## Table of crystals of four elements with formation energies

We calculated the formation energies of 11 crystals of four elements. The method was LDA. The calculations ran in Quantum ESPRESSO 7.5. Note the difference between the columns. The mean atomic mass follows from the formula, not from the calculations.

```
crystal,mean atomic mass (u),formation energy (eV/atom)
InGaZnO4 (R3m),44.8,-1.961
AlInBiP (Pm),95.4,-0.068
ScZrNi4Si4 (Cmmm),48.3,-0.888
AlGa4In3As8 (Pm),78.1,-0.275
CaRu2PbO6 (I-42m),54.5,-1.719
AlGa2InSb4 (Cm),96.0,-0.098
Pt2TeSeS2 (P3m1),110.1,0.005
In2BAsP2 (Imm2),62.9,-0.072
Ti2Nb2C3N (I4/mmm),41.4,-1.096
BaCaPt3O8 (R3m),68.5,-1.621
Sr2HfRuO6 (P4/mcc),55.1,-2.959
```

The highest formation energy in the table belongs to Pt2TeSeS2, at 0.005 eV/atom. The lowest belongs to Sr2HfRuO6, at -2.959 eV/atom. The formation energy and the mean atomic mass tend to rise together. There may be exceptions. An exception is Ti2Nb2C3N. Its formation energy of -1.096 eV/atom is higher than the -2.959 eV/atom of Sr2HfRuO6. Its mean atomic mass of 41.4 u is lower than the 55.1 u of Sr2HfRuO6. ScZrNi4Si4 and BaCaPt3O8 also depart from the tendency: ScZrNi4Si4 has the higher formation energy (-0.888 eV/atom against -1.621 eV/atom), yet its mean atomic mass is lower (48.3 u against 68.5 u). 4 crystals in the table contain oxygen. Their mean formation energy is -2.065 eV/atom. The mean for the others is -0.356 eV/atom.